**A look at transverse speed of sound, bulk modulus, formation energy and mean nearest-neighbour distance in crystals of three elements**

For 6 crystals of three elements, we calculated the transverse speed of sound, bulk modulus, formation energy and mean nearest-neighbour distance. The calculations used MACE-MPA-0 and were carried out in MACE 0.3.16.

```
crystal,transverse speed of sound (km/s),bulk modulus (GPa),formation energy (eV/atom),mean nearest-neighbour distance (Å)
MnNi2Pt (Cmmm),2.683,197,-0.16,2.6136
Hf3Ti2C5 (Immm),4.387,253,-0.92,2.2388
ZrTi2N3 (C2/c),4.567,243,-1.71,2.1350
SnSO (P2_13),1.342,88,-0.90,2.3150
MgNi2Sn (Heusler),2.538,117,-0.28,2.6698
Mn2TeS (P-6m2),1.974,33,-0.28,2.6633
```

As a rule, the bulk modulus is higher where the transverse speed of sound is higher. ZrTi2N3 and Hf3Ti2C5 break the pattern. The transverse speed of sound of ZrTi2N3, 4.567 km/s, is higher than the 4.387 km/s of Hf3Ti2C5. Even so, its bulk modulus is lower: 243 GPa against 253 GPa.